For 9 sodium-doped crystals, the distance to the site's neighbours, change in volume per atom and density of states near the Fermi level were calculated with HSE06 in the unnamed plane-wave code and are given in the table.

```
crystal,crystal structure,defect,mean distance to neighbours (Å),change in volume (%),DOS within 0.4 eV of the Fermi level (states/eV per atom)
AuSn,NiAs type,"Na-doped, cell of 32 atoms",2.99,-0.292,0.30
ZrCo2Si2,I4/mmm,"Na-doped, cell of 25 atoms",2.96,0.988,0.28
Ir,fcc,"Na-doped, cell of 27 atoms",2.71,0.263,0.69
WSi2,I4/mmm,"Na-doped, cell of 48 atoms",2.66,0.941,0.10
Sr6TaO8,Fm-3m,"Na-doped, cell of 30 atoms",2.61,-2.207,0.14
Sc2C,CdI2 type,"Na-doped, cell of 27 atoms",2.58,1.376,0.48
MoP,WC type,"Na-doped, cell of 36 atoms",2.53,1.383,0.29
HfC,rock salt,"Na-doped, cell of 32 atoms",2.44,0.722,0.21
TaC,rock salt,"Na-doped, cell of 54 atoms",2.29,0.255,0.22
```

Sorting by density of states near the Fermi level gives no recognisable order in change in volume per atom. The largest change in volume per atom in the table belongs to Na-doped MoP (1.383 %), the smallest to Na-doped Sr6TaO8 (-2.207 %).